This table gives calculated densities of states near the Fermi level for 9 crystals of 5 elements. The calculations used PBEsol and were run in CP2K 2026.2. All structures had been relaxed with r2SCAN before these calculations. No calculation was needed for the mean atomic mass. It is fixed by each formula.

```
crystal,structure,DOS within 0.2 eV of the Fermi level (states/eV per atom),mean atomic mass (u)
Nb3Ir3Si2GeSn,Pm,0.633,110.29
Nb3Co3Si2GeSn,Pm,0.838,70.30
Nb3Ni3Si2GeSn,Pm,0.611,70.23
BaSrHfNbO6,F-43m,0.221,59.23
Sr2Ti2As2OF2,I4/mmm,0.416,52.76
BaSrTiNbO6,F-43m,0.206,46.17
BaSrTiNbO6,Pmmm,0.213,46.17
Sr2Ti2P2OF2,I4/mmm,0.417,42.99
K2Al2TeSO2,Pmm2,0.172,40.48
```

Ordering the crystals by rising density of states near the Fermi level puts them roughly in order of rising mean atomic mass too. Sr2Ti2P2OF2 and BaSrHfNbO6 go against this. Sr2Ti2P2OF2 has the higher density of states near the Fermi level (0.417 states/eV per atom against 0.221 states/eV per atom), yet its mean atomic mass is lower (42.99 u against 59.23 u).

The highest density of states near the Fermi level belongs to Nb3Co3Si2GeSn (0.838 states/eV per atom), the lowest density of states near the Fermi level to K2Al2TeSO2 (0.172 states/eV per atom). Averaged over the 3 crystals that contain germanium, the density of states near the Fermi level is 0.694 states/eV per atom. For the others it is 0.274 states/eV per atom.